# Maximum atomic spin moment and density of states near the Fermi level of crystals that contain sulfur

For 11 crystals that contain sulfur, I ran SCAN calculations in VASP 6.6.1 and collected the maximum atomic spin moment and density of states near the Fermi level in the table below. Before these calculations, the structures had been relaxed with PBEsol. The mean atomic mass column needs no calculation, since it is fixed by the formula.

```
crystal               max. spin moment of an atom (μB)  mean atomic mass (u)  DOS within 0.2 eV of the Fermi level (states/eV per atom)
LaCrAsS (P4/nmm)                                 3.423                 74.47                                                      0.188
MnCoS (half-Heusler)                             3.624                 48.64                                                      0.644
MnCu2SnS4 (I-42m)                                4.236                 53.62                                                      0.049
Cr2CuS4 (P2/m)                                   2.849                 42.25                                                      0.437
LuCrAsS (P4/nmm)                                 3.260                 83.49                                                      0.201
VSnS4 (Cmmm)                                     1.339                 49.65                                                      0.273
KMnCu3S4 (P-43m)                                 2.996                 45.88                                                      0.578
KVCu3S4 (P-43m)                                  1.034                 45.44                                                      0.430
SmS (rock salt)                                  5.480                 91.21                                                      0.976
MnS2 (Pnnm)                                      1.381                 39.69                                                      0.207
Cr2CuS4 (C2/m)                                   1.438                 42.25                                                      0.365
```

The extremes of the maximum atomic spin moment are SmS at 5.480 μB and KVCu3S4 at 1.034 μB. There is a tendency for the maximum atomic spin moment to be larger where the mean atomic mass is higher. VSnS4 and Cr2CuS4 (P2/m) go against this: the mean atomic mass of VSnS4 is higher (49.65 u against 42.25 u), yet its maximum atomic spin moment is smaller (1.339 μB against 2.849 μB). Compare KMnCu3S4 and KVCu3S4: almost equal in mean atomic mass (45.88 u vs. 45.44 u), yet the maximum atomic spin moment differs clearly (2.996 μB vs. 1.034 μB).